# Calculated surface energy, density of states near the Fermi level and work function for films with (100) faces

Below are 10 films with (100) faces with their surface energy, density of states near the Fermi level and work function. Each value was calculated in VASP 6.6.1 with PBEsol.

| crystal | crystal structure | film | surface energy (J/m²) | DOS within 0.2 eV of the Fermi level (states/eV per atom) | work function (eV) |
|---|---|---|---|---|---|
| Co2Si(100) | Pnma | 4.8 Å | 2.5 | 1.2 | 4.7 |
| TiMo5(100) | P2/m | 8.2 Å | 3.5 | 1.0 | 3.9 |
| Ti2InNi2(100) | P4_2/mnm | 13.7 Å | 2.2 | 0.9 | 3.9 |
| TiAl(100) | P4/nmm | 7.0 Å | 1.8 | 0.8 | 3.6 |
| ZrAl3(100) | I4/mmm | 6.0 Å | 1.9 | 0.7 | 4.3 |
| ZrTaIr2Si2(100) | Pmn2_1 | 7.7 Å | 2.9 | 0.7 | 4.6 |
| In(100) | I4/mmm | 13.4 Å | 0.5 | 0.5 | 4.0 |
| NiSi2(100) | I4/mcm | 8.2 Å | 1.5 | 0.4 | 4.9 |
| Al3Cu4(100) | C2/m | 8.4 Å | 1.5 | 0.3 | 4.5 |
| Si2GeC(100) | P-4m2 | 12.2 Å | 0.7 | 0.1 | 4.4 |

- The table shows a trend. Where the surface energy is higher, the density of states near the Fermi level is mostly higher.
- ZrTaIr2Si2(100) is an exception. Its surface energy is higher than that of Ti2InNi2(100) (2.9 J/m² against 2.2 J/m²). Yet its density of states near the Fermi level is lower: 0.7 states/eV per atom against 0.9 states/eV per atom.
- Likewise, Al3Cu4(100) has a higher surface energy than In(100), 1.5 J/m² against 0.5 J/m², but a lower density of states near the Fermi level, 0.3 states/eV per atom against 0.5 states/eV per atom.
- The highest surface energy belongs to TiMo5(100) (3.5 J/m²). The lowest surface energy belongs to In(100) (0.5 J/m²).
- Of the crystals listed, 3 contain titanium. On average their surface energy is 2.5 J/m². The other crystals average 1.6 J/m².